### Lattice parameter b, formation energy, band gap and lattice parameter a computed for a set of crystals of space group P2/m that contain bromine

Below are the lattice parameter b, formation energy, band gap and lattice parameter a of 7 crystals of space group P2/m that contain bromine. They were calculated with VASP 6.6.1, using rev-vdW-DF2.

| crystal | b (Å) | formation energy (eV/atom) | band gap (eV) | a (Å) |
|---|---|---|---|---|
| CaZnBr4 | 3.9525 | -1.660 | 2.75 | 6.26 |
| MgZnBr4 | 3.7967 | -1.413 | 3.14 | 6.23 |
| CdPbBr4 | 4.1563 | -1.101 | 2.57 | 6.26 |
| SnPbBr4 | 4.3673 | -1.073 | 1.93 | 6.29 |
| ZnCdBr4 | 3.8739 | -1.063 | 2.68 | 6.23 |
| MnZnBr4 | 3.7893 | -1.005 | 1.28 | 6.20 |
| CoNiBr4 | 3.6115 | -0.543 | 0.00 | 6.04 |

Crystals with a larger lattice parameter a mostly had a larger lattice parameter b as well. SnPbBr4 had the largest lattice parameter a in the table (6.29 Å), and CoNiBr4 had the smallest lattice parameter a (6.04 Å).